Crystals of space group R3m: band gaps from calculations

What you see in the table are the band gaps of 10 crystals of space group R3m, calculated with WC using Quantum ESPRESSO. We took the structures as relaxed with PBEsol and did not relax them again. The column with the mean atomic mass needs no calculation at all. You can read it off the formula.

```
crystal    band gap (eV)  mean atomic mass (u)
NaCNO              4.502                 16.25
MgScGaO4           3.201                 29.00
CuRuTeSe           0.000                 92.80
HfNb4C2N3          0.000                 61.62
YSc3Ga3N7          0.638                 37.93
MgRh4O8            0.000                 43.38
TiTa3NbC5          0.000                 74.37
InGaZnO4           1.127                 44.85
TaMoCN             0.000                 75.73
MnNiAs2O6          0.561                 35.95
```

If we split the table, the 5 crystals that contain oxygen average 1.878 eV in band gap, and the others average 0.128 eV. If you sort by mean atomic mass, the band gap tends to drop as you go along. It is a tendency, not a strict rule. InGaZnO4 and MnNiAs2O6 go against the trend. InGaZnO4 has the higher mean atomic mass of the two (44.85 u versus 35.95 u), but its band gap of 1.127 eV is larger than the 0.561 eV we get for MnNiAs2O6.